The table lists the substitution energy and density of states near the Fermi level of 12 point defects in crystals that contain nickel, calculated with PBEsol in GPAW 26.7.0.

| crystal | crystal structure | defect | substitution energy (eV) | DOS within 0.4 eV of the Fermi level (states/eV per atom) |
|---|---|---|---|---|
| AlNi4As3 | P-6m2 | Hg-doped, cell of 32 atoms | 1.58 | 0.541 |
| CaNi2Si | P6_3/mmc | Cu-doped, cell of 32 atoms | 0.36 | 0.531 |
| Al3CoNi2 | P-3m1 | Cu-doped, cell of 36 atoms | 0.45 | 0.527 |
| CoNi3Si2 | Pmc2_1 | Sb-doped, cell of 24 atoms | 2.11 | 0.521 |
| Co2NiS4 | spinel | Pt-doped, cell of 28 atoms | 0.66 | 0.510 |
| AlNiCu | I4mm | In-doped, cell of 27 atoms | 1.30 | 0.440 |
| AlNi | CsCl type | Sn-doped, cell of 32 atoms | 1.37 | 0.417 |
| NiRuSi2 | P4/mmm | Pd-doped, cell of 32 atoms | 1.11 | 0.416 |
| NiCuAgSn | F-43m | Bi-doped, cell of 32 atoms | 0.96 | 0.409 |
| NiSi | P2_13 | Pt-doped, cell of 32 atoms | 0.45 | 0.369 |
| Ca2NiH4 | Cmmm | Pb-doped, cell of 28 atoms | 1.35 | 0.285 |
| CoNiSi4 | R-3m | Ge-doped, cell of 24 atoms | 0.59 | 0.197 |

Of all crystals listed, Hg-doped AlNi4As3 has the highest density of states near the Fermi level (0.541 states/eV per atom), while Ge-doped CoNiSi4 has the lowest density of states near the Fermi level (0.197 states/eV per atom). In this table, the substitution energy and the density of states near the Fermi level show no clear relation. Each defect is neutral. The reported energies correspond to exchange of atoms with the pure elements.